## Calculated maximum zone-centre phonon frequency without LO shift, formation energy, linear thermal expansion coefficient at 300 K and transverse speed of sound of crystals of space group Cmmm

The table below contains 10 crystals of space group Cmmm, together with their maximum zone-centre phonon frequency without LO shift, formation energy, linear thermal expansion coefficient at 300 K and transverse speed of sound as calculated in UPET with PET-OMAD-S.

```
crystal    max. phonon at Γ, no LO shift (cm⁻¹)  formation energy (eV/atom)  linear thermal expansion at 300 K (×10⁻⁶/K)  transverse speed of sound (km/s)
ScAlGa2N4                                 650.8                      −0.925                                        10.51                             4.895
TaNbMo2                                   229.5                      −0.076                                         6.10                             2.252
NbAl                                      314.6                      −0.265                                         8.10                             3.087
NbWMo2                                    240.7                      −0.037                                         5.17                             2.650
ScAlIn2N4                                 635.8                      −0.650                                        12.83                             4.047
TaMo3                                     248.2                      −0.049                                         5.34                             2.587
AlMo                                      363.1                      −0.124                                         7.87                             3.386
TaW3                                      204.1                      −0.034                                         5.14                             2.275
TiTaAl6                                   369.2                      −0.365                                        11.88                             4.106
TiMo3                                     257.8                      −0.059                                         6.14                             2.728
```

The linear thermal expansion coefficient at 300 K ranges from 5.14 ×10⁻⁶/K for TaW3 to 12.83 ×10⁻⁶/K for ScAlIn2N4. In most cases, the crystals with a larger linear thermal expansion coefficient at 300 K are those with a lower formation energy. One exception concerns ScAlIn2N4 and ScAlGa2N4. The linear thermal expansion coefficient at 300 K is larger for ScAlIn2N4 (12.83 ×10⁻⁶/K) than for ScAlGa2N4 (10.51 ×10⁻⁶/K), while the formation energy of ScAlIn2N4, at −0.650 eV/atom, is higher than that of ScAlGa2N4, at −0.925 eV/atom. Averaged over the 5 crystals that contain aluminium, the linear thermal expansion coefficient at 300 K is 10.24 ×10⁻⁶/K. For the remaining crystals the mean is 5.58 ×10⁻⁶/K.